**Mean nearest-neighbour distance and work function across films with (111) faces**

Here we give the mean nearest-neighbour distance and work function for 16 films with (111) faces. These are calculated values, obtained with PBEsol in VASP 6.6.1.

| crystal | crystal structure | film | mean nearest-neighbour distance (Å) | work function (eV) |
|---|---|---|---|---|
| TiTa6(111) | – | 13 Å, Ti at the surface | 2.72 | 3.439 |
| TaW3(111) | – | 7 Å, Ta at the surface | 2.63 | 3.712 |
| Zn2Ag3Sn3(111) | – | 9 Å, Sn at the surface | 2.77 | 3.738 |
| V(111) | – | 8 Å, V at the surface | 2.38 | 3.829 |
| Mg3Cd(111) | Cu3Au type | 12.7 Å | 3.10 | 3.907 |
| AgRu2Ge3(111) | – | 14 Å, Ag at the surface | 2.44 | 4.139 |
| Sc3Al2Ni3(111) | – | 10 Å, Ni at the surface | 2.51 | 4.328 |
| Al2In4Au3(111) | – | 11 Å, Al at the surface | 2.78 | 4.351 |
| MgAg3(111) | Cu3Au type | 9.4 Å | 2.85 | 4.395 |
| VZn3(111) | Cu3Au type | 8.7 Å | 2.55 | 4.417 |
| Al3Ir(111) | Cu3Au type | 11.1 Å | 2.65 | 4.521 |
| LiAu3(111) | Cu3Au type | 9.2 Å | 2.80 | 4.711 |
| Te(111) | Pm-3m | 14.5 Å | 3.06 | 4.734 |
| Ti2Ni3Pt3(111) | – | 9 Å, Ni at the surface | 2.48 | 4.736 |
| GaNi6Ge(111) | – | 8 Å, Ge at the surface | 2.46 | 4.866 |
| Pd(111) | fcc | 8.9 Å | 2.73 | 5.373 |

We see no consistent pattern linking work function to mean nearest-neighbour distance among these crystals. Mg3Cd(111) has the largest mean nearest-neighbour distance in the set, at 3.10 Å, while the smallest mean nearest-neighbour distance belongs to V(111), at 2.38 Å.